For 19 crystals that contain nitrogen, we calculated the formation energy and volume per atom with PBEsol, using Quantum ESPRESSO 7.5, and the results are collected in the table below.

| crystal | structure | formation energy (eV/atom) | volume per atom (Å³) |
|---|---|---|---|
| Ba6LiBiN2 | P-6m2 | -0.5625 | 34.976 |
| Ba3BiN | Pm-3m | -0.8197 | 33.160 |
| Ga3In2As3N2 | C2 | -0.1831 | 19.137 |
| AlGaIn2AsN3 | Amm2 | -0.1416 | 15.849 |
| TaNO | C2/m | -1.9957 | 13.398 |
| Hf3Ge3N8 | R3 | -0.7703 | 13.245 |
| Zr4CN3 | C2/m | -1.7439 | 12.028 |
| Hf3VC2N2 | R3m | -1.3085 | 11.044 |
| HfNb2CN2 | I4/mmm | -1.1903 | 11.026 |
| Sc5AlN6 | P4/mmm | -1.9229 | 10.747 |
| Hf2TiNbN4 | R3m | -1.7573 | 10.646 |
| Mn3GaN | Pm-3m | -0.4313 | 10.336 |
| W2MoN3 | Imm2 | -0.3907 | 10.019 |
| TiNb4VN6 | Pmm2 | -1.3181 | 10.008 |
| TiNbN2 | I4_1/amd | -1.5912 | 9.926 |
| HfTiVN3 | I4mm | -1.6651 | 9.907 |
| HfTiV2C2N2 | P4/mmm | -1.0515 | 9.806 |
| TiAlN2 | P4/nmm | -1.6475 | 8.842 |
| InB3N4 | P3m1 | -0.4268 | 7.862 |

Sorting the crystals by formation energy brings no visible order to their volume per atom. Among these crystals, Ba6LiBiN2 has the largest volume per atom at 34.976 Å³, while InB3N4 has the smallest at 7.862 Å³.